**Computed surface energy and work function of films with (0001) faces**

The table summarizes the surface energy and work function computed for 15 films with (0001) faces, using the PBEsol method as implemented in VASP 6.6.1.

```
crystal         crystal structure    film  surface energy (J/m²)  work function (eV)
HfSn2(0001)                P6_222  10.1 Å                  1.375               4.042
Cu(0001)                      hcp   4.1 Å                  1.574               4.849
LaAu3(0001)              P6_3/mmc   9.4 Å                  1.116               3.965
InMo3Se3(0001)             P6_3/m   4.5 Å                  0.969               4.628
Mg2Au3(0001)                P-3m1   5.6 Å                  0.753               3.858
Rh3Si2(0001)                P-3m1  15.1 Å                  1.925               4.757
Ta2Co9W(0001)                R-3m   6.1 Å                  3.119               5.061
CoNi3(0001)              P6_3/mmc   4.0 Å                  2.263               5.202
Co3Mo(0001)              P6_3/mmc   6.0 Å                  3.014               5.099
Rh(0001)                      hcp   8.7 Å                  2.351               5.388
VSi2(0001)                 P6_222   4.2 Å                  2.342               4.384
Pd(0001)                      hcp  11.4 Å                  1.573               5.435
Ce2O3(0001)                 P-3m1   5.9 Å                  0.809               2.626
MgCd3(0001)              P6_3/mmc  10.0 Å                  0.545               4.073
TaGe2(0001)                P6_222  11.2 Å                  2.018               4.385
```

Among the crystals listed, Ta2Co9W(0001) exhibits the highest surface energy, at 3.119 J/m², while MgCd3(0001) exhibits the lowest, at 0.545 J/m². In most cases, the work function is larger where the surface energy is higher.

An exception is provided by VSi2(0001) and Pd(0001): VSi2(0001) has the higher surface energy (2.342 J/m² against 1.573 J/m²), yet its work function is smaller (4.384 eV against 5.435 eV). A mean surface energy of 2.799 J/m² is found for the 3 crystals that contain cobalt, and of 1.446 J/m² for the others.